# Mean nearest-neighbour distance and formation energy of crystals of space group Pmmm

This table gathers calculated mean nearest-neighbour distance and formation energy for 20 crystals of space group Pmmm. The calculations were done in VASP 6.6.1 with PBE.

\begin{tabular}{lrr}
\hline
crystal & mean nearest-neighbour distance (Å) & formation energy (eV/atom) \\
\hline
Zr4Al3Ga & 2.9814 & -0.463 \\
CaCuSeO & 2.3064 & -1.033 \\
Sn2Pb2TeSe3 & 3.0823 & -0.448 \\
ZnGaCuSb2 & 2.7291 & 0.183 \\
Fe2CoNi & 2.5091 & -0.002 \\
LiLaMgP2 & 2.6224 & -0.894 \\
HfTi2GeO8 & 1.9603 & -2.769 \\
NiIr & 2.4974 & 0.035 \\
Zr2Pb2N3F3 & 2.2835 & -1.504 \\
HfTiWMoO8 & 2.0183 & -2.470 \\
Ba2LaCu3O7 & 2.1291 & -1.798 \\
ScCrB4 & 1.9381 & -0.620 \\
Sr3HfF10 & 2.3231 & -3.788 \\
Zr2SiGeTe8 & 2.8050 & -0.233 \\
Al4NiPt2Ru & 2.5827 & -0.836 \\
SrHfRuPbO6 & 2.1755 & -2.169 \\
FeCoNiPd & 2.5628 & -0.025 \\
Co3NiSi8 & 2.3129 & -0.465 \\
TiTaCu2 & 2.7183 & 0.047 \\
FePd3 & 2.7098 & -0.083 \\
\hline
\end{tabular}

The mean nearest-neighbour distance spans from 1.9381 Å for ScCrB4 to 3.0823 Å for Sn2Pb2TeSe3. Crystals with a larger mean nearest-neighbour distance mostly have a higher formation energy as well.

Not every pair fits. Sr3HfF10 has a mean nearest-neighbour distance of 2.3231 Å and ScCrB4 one of 1.9381 Å, so the mean nearest-neighbour distance of Sr3HfF10 is larger, but the formation energy of Sr3HfF10 is lower: -3.788 eV/atom, compared with -0.620 eV/atom for ScCrB4. Compare Zr2Pb2N3F3 and Sr3HfF10. Their mean nearest-neighbour distances are close, at 2.2835 Å and 2.3231 Å, while the formation energy is -1.504 eV/atom for Zr2Pb2N3F3 and -3.788 eV/atom for Sr3HfF10.